The mean nearest-neighbour distance, surface energy and band gap of films with (110) faces that contain arsenic

The table lists the mean nearest-neighbour distance, surface energy and band gap of 7 films with (110) faces that contain arsenic, all calculated with LDA in CP2K.

```
crystal        crystal structure    film  mean nearest-neighbour distance (Å)  surface energy (J/m²)  band gap (eV)
Mn2As2O7(110)               C2/m   5.2 Å                                1.756                  0.760            1.3
ScAsO4(110)             I4_1/amd   9.5 Å                                1.760                  1.078            3.4
Ga3AsN2(110)              Cmc2_1  10.3 Å                                2.002                  1.049            1.2
BAs(110)             zinc blende   5.1 Å                                2.022                  1.902            0.0
CdGeAs2(110)               I-42d  16.8 Å                                2.451                  0.690            0.6
InAs(110)            zinc blende   8.6 Å                                2.603                  0.629            0.8
In2SbAs(110)               I-42d   8.9 Å                                2.655                  0.567            0.8
```

Of all entries, In2SbAs(110) shows the largest mean nearest-neighbour distance and Mn2As2O7(110) the smallest mean nearest-neighbour distance. In general, the surface energy is lower where the mean nearest-neighbour distance is larger, though not in every case. The tendency does not hold for BAs(110) and Mn2As2O7(110). The mean nearest-neighbour distance of BAs(110) is larger (2.022 Å against 1.756 Å), but its surface energy is higher (1.902 J/m² against 0.760 J/m²). The mean nearest-neighbour distance hardly separates Ga3AsN2(110) from BAs(110) (2.002 Å against 2.022 Å). Their surface energies, 1.049 J/m² and 1.902 J/m², differ clearly.